**Elastic constant C33 and maximum zone-centre phonon frequency without LO shift of crystals of space group R-3m that contain sulfur**

For 9 crystals of space group R-3m that contain sulfur, the elastic constant C33 and maximum zone-centre phonon frequency without LO shift were calculated with MACE-MPA-0+D3(BJ) using MACE. The results are given in the table.

```
crystal     C33 (GPa)  max. phonon at Γ, no LO shift (cm⁻¹)
Cs2MgS2O6        44.0                                 853.6
Cs2HgS2O6        34.8                                 825.2
MgAl2Se2S2       99.0                                 566.0
GaCuS2          294.9                                 451.3
CuInS2          223.3                                 440.0
LiInS2           96.2                                 306.1
Bi3SbS6          29.2                                 275.4
KSbS2            58.2                                 233.9
Y2Te2S           39.9                                 232.8
```

The maximum zone-centre phonon frequency without LO shift ranges from 232.8 cm⁻¹ for Y2Te2S to 853.6 cm⁻¹ for Cs2MgS2O6. Sorting the crystals by maximum zone-centre phonon frequency without LO shift does not produce any clear ordering in elastic constant C33.

Synthesizability is not addressed by calculations of this type, and some of these crystals are hypothetical.